For 10 point defects in crystals that contain gallium, the maximum shift of a host atom and outward shift of the neighbours given below were calculated with GFN1-xTB using tblite 0.8.0.

```
crystal	crystal structure	defect	max. shift of a host atom (Å)	mean outward shift of neighbours (Å)
AlGa3O6	R3	O vacancy (site 1 of 2), cell of 39 atoms	0.89	-0.08
Ga3AlAs4	Amm2	As-on-Al antisite, cell of 32 atoms	0.68	0.33
AlGa2As3	P3m1	Al-on-As antisite (next to 4 Ga), cell of 24 atoms	0.56	-0.04
Al2GaAs2P	P3m1	P-on-Ga antisite, cell of 24 atoms	0.24	0.10
Ga2AsP	P-4m2	P-on-Ga antisite, +1% biaxial strain in the (001) plane, cell of 32 atoms	0.20	0.00
AlGaInP3	Imm2	In-on-Ga antisite, cell of 30 atoms	0.19	0.16
AlGa4As5	Cm	Ga vacancy (site 3 of 4), cell of 29 atoms	0.16	-0.15
Al2GaP3	Cm	Ga-on-Al antisite (site 4 of 4), cell of 24 atoms	0.07	0.06
Al2Ga4As3P3	P1	Ga-on-Al antisite (next to 1 As and 3 P), cell of 36 atoms	0.07	0.06
Al2GaAsP2	P3m1	P-on-As antisite, cell of 24 atoms	0.05	-0.05
```

The O vacancy in AlGa3O6 has the largest maximum shift of a host atom in the table, 0.89 Å, and the P-on-As antisite in Al2GaAsP2 the smallest, 0.05 Å. The outward shift of the neighbours does not follow the maximum shift of a host atom in any clear way here.